What follows are the calculated lattice parameter b and lattice parameter a of 10 crystals of space group P2/m that contain bromine. The method was PBE+D3(BJ), and the program was GPAW.

| crystal | b (Å) | a (Å) |
|---|---|---|
| InAgI2Br2 | 4.19 | 6.55 |
| InCuI2Br2 | 4.11 | 6.43 |
| LiInI2Br2 | 4.09 | 6.64 |
| CuBiI2Br2 | 4.07 | 6.48 |
| ScAgBr4 | 3.89 | 6.20 |
| MgZnBr4 | 3.78 | 6.24 |
| GaCuBr4 | 3.75 | 6.10 |
| ZrHfAs2Br2 | 3.54 | 6.23 |
| ZrTiAs2Br2 | 3.52 | 6.12 |
| NbInP2Br2 | 3.52 | 6.07 |

Look down the table, and a pattern appears. A larger lattice parameter b generally goes with a larger lattice parameter a. InAgI2Br2 and LiInI2Br2 break the pattern. The lattice parameter b of InAgI2Br2, 4.19 Å, is larger than the 4.09 Å of LiInI2Br2. Even so, its lattice parameter a is smaller: 6.55 Å against 6.64 Å. The 4 crystals that contain iodine have a mean lattice parameter a of 6.53 Å. The others average 6.16 Å. At the top of the lattice parameter a scale sits LiInI2Br2, with 6.64 Å. At the bottom sits NbInP2Br2, with 6.07 Å.